### Computed Poisson's ratio, lattice parameter c, elastic constant C12 and Debye temperature of crystals of the NiAs type

This table collects calculated Poisson's ratio, lattice parameter c, elastic constant C12 and Debye temperature for 6 crystals of the NiAs type. The calculations used SevenNet-0 and were carried out in SevenNet.

```
crystal	Poisson's ratio	c (Å)	C12 (GPa)	elastic Debye temperature (K)
PdTe	0.47	5.9691	93.7	104.54
NiTe	0.45	5.2692	115.4	151.81
RhTe	0.41	5.6978	110.7	195.20
ScTe	0.34	6.9997	47.8	233.81
FePd	0.34	8.5415	87.8	307.19
CoCu	0.35	8.4980	135.3	354.17
```

The lattice parameter c mostly increases along with the Debye temperature, with some exceptions. Compare NiTe and PdTe: the Debye temperature is 151.81 K for NiTe and 104.54 K for PdTe, so NiTe has the higher Debye temperature. Its lattice parameter c is nevertheless smaller, at 5.2692 Å against 5.9691 Å. Across the table, FePd is at the top end of the lattice parameter c range with 8.5415 Å, and NiTe is at the bottom end with 5.2692 Å.